### Table of volume per atom and Poisson's ratio, crystals of space group P3m1

This table covers 16 crystals of space group P3m1. The columns give volume per atom and Poisson's ratio, calculated with SevenNet-l3i5 in SevenNet. Whether all these crystals can be made is not shown by this kind of calculation. Some are known only on paper.

```
crystal,volume per atom (Å³),Poisson's ratio
Ga3AsP2,21.692,0.272
Al2Ga4As3P3,22.177,0.285
AlGa3In2As6,25.734,0.289
YAlO3,12.612,0.292
AlGa3In2Sb6,32.221,0.296
MgGeN2,12.306,0.296
HfNbCN,11.740,0.303
Nb3VCN3,10.686,0.309
HfMoC,14.320,0.331
Al3NiCu,14.348,0.333
NbMoN2,10.693,0.338
Al7Co4Rh3,13.889,0.359
Cd6TeS5,27.682,0.365
Hg4TeSe3,32.474,0.374
Hf3Al2W3C4,14.019,0.381
NbCrC,12.286,0.388
```

No clear link between the volume per atom and the Poisson's ratio appears here.